Below are surface energy and mean nearest-neighbour distance for 19 films that contain niobium. Every value is a calculated result. The calculations used SevenNet-0 and were run in SevenNet.

| crystal | crystal structure | film | surface energy (J/m²) | mean nearest-neighbour distance (Å) |
|---|---|---|---|---|
| TaNb(010) | Cmme | 7.0 Å | 2.4 | 2.82 |
| NbW(010) | Cmmm | 6.8 Å | 3.1 | 2.72 |
| Nb2Mo3(100) | C2/m | 13.0 Å | 2.9 | 2.64 |
| Nb2W3(110) | C2/m | 8.5 Å | 3.3 | 2.60 |
| Nb2Ni(100) | I4/mcm | 12.3 Å | 2.3 | 2.54 |
| Nb2Mn(0001) | P-3m1 | 8.5 Å | 2.2 | 2.53 |
| TaNbAsP(010) | Imm2 | 8.5 Å | 1.9 | 2.52 |
| Nb2AsP(010) | Pc | 14.5 Å | 1.4 | 2.52 |
| TiNbSi4(010) | P2_1/m | 5.4 Å | 1.5 | 2.47 |
| NbVS4(100) | Cmmm | 4.1 Å | 0.7 | 2.35 |
| Zr3NbC4(11-20) | R-3m | 8.2 Å | 3.0 | 2.23 |
| Zr2NbN3(10-10) | P-3m1 | 5.5 Å | 1.8 | 2.11 |
| SrNb2PbO6(100) | I-42m | 11.5 Å | 0.7 | 2.10 |
| NbC(110) | zinc blende | 10.3 Å | 1.8 | 2.07 |
| HfTiNbN3(11-20) | P3m1 | 6.2 Å | 2.1 | 2.06 |
| NbVCN(11-20) | P3m1 | 8.7 Å | 2.0 | 2.02 |
| Nb3N5(001) | Cmcm | 15.5 Å | 1.0 | 1.98 |
| HfNb2O6(001) | P4_2/mnm | 9.0 Å | 1.0 | 1.98 |
| TiNbO4(010) | Cmmm | 13.5 Å | 0.5 | 1.96 |

For Nb2W3(110), the surface energy is 3.3 J/m². No other crystal in the table reaches this value. At the other end, TiNbO4(010) has the lowest surface energy, 0.5 J/m². In this table, a larger mean nearest-neighbour distance tends to go with a higher surface energy. The tendency has exceptions. Compare Nb2AsP(010) with HfTiNbN3(11-20). The mean nearest-neighbour distance is 2.52 Å for Nb2AsP(010) and 2.06 Å for HfTiNbN3(11-20), so it is larger for Nb2AsP(010). The surface energy is 1.4 J/m² for Nb2AsP(010) and 2.1 J/m² for HfTiNbN3(11-20), which is lower for Nb2AsP(010). The 3 crystals that contain oxygen have a mean surface energy of 0.7 J/m². The other crystals have a mean surface energy of 2.1 J/m².